## Point defects in crystals that contain bismuth and their change in volume per atom, gap between filled and empty levels, maximum atomic spin moment and substitution energy

This table contains 8 point defects in crystals that contain bismuth. Their change in volume per atom, gap between filled and empty levels, maximum atomic spin moment and substitution energy were computed with PBE+D3(BJ) in VASP.

\begin{tabular}{lrrrrrr}
\hline
crystal & crystal structure & defect & change in volume (\%) & gap between filled and empty levels (eV) & max. spin moment of an atom (μB) & substitution energy (eV) \\
\hline
BiSbSe2I2 & Pmn2\_1 & P-doped, cell of 24 atoms & -0.7 & 0.000 & 0.114 & 1.76 \\
BiSCl & Pnma & Sb-doped, cell of 24 atoms & 3.1 & 0.116 & 0.166 & 2.32 \\
BiSbBr6 & R3 & Si-doped, cell of 32 atoms & -2.5 & 0.296 & 0.251 & 1.49 \\
BiIO & P4/nmm & Sn-doped, cell of 24 atoms & -0.7 & 0.000 & 0.265 & 0.60 \\
BiSBr & Pnma & Cd-doped, cell of 24 atoms & -0.7 & 0.039 & 0.298 & 1.41 \\
BiSbTe3 & R3m & Ti-doped, cell of 35 atoms & -1.4 & 0.000 & 0.730 & -0.48 \\
BiSb3Te6 & Cm & Ti-doped, cell of 30 atoms & -1.5 & 0.000 & 0.787 & -0.92 \\
MnBi2Te4 & R-3m & Pb-doped, cell of 28 atoms & 2.5 & 0.482 & 4.165 & -0.31 \\
\hline
\end{tabular}

The maximum atomic spin moment ranges from 0.114 μB for P-doped BiSbSe2I2 to 4.165 μB for Pb-doped MnBi2Te4. A higher substitution energy is in general accompanied by a smaller maximum atomic spin moment. One departure is seen for Sb-doped BiSCl, whose substitution energy of 2.32 eV is higher than the 1.76 eV of P-doped BiSbSe2I2, while its maximum atomic spin moment of 0.166 μB is larger than the 0.114 μB of P-doped BiSbSe2I2. The 3 crystals that contain tellurium have a mean maximum atomic spin moment of 1.894 μB, against 0.219 μB for the remaining ones. Only neutral defects are considered, and the exchange of atoms is taken to be with the pure elements.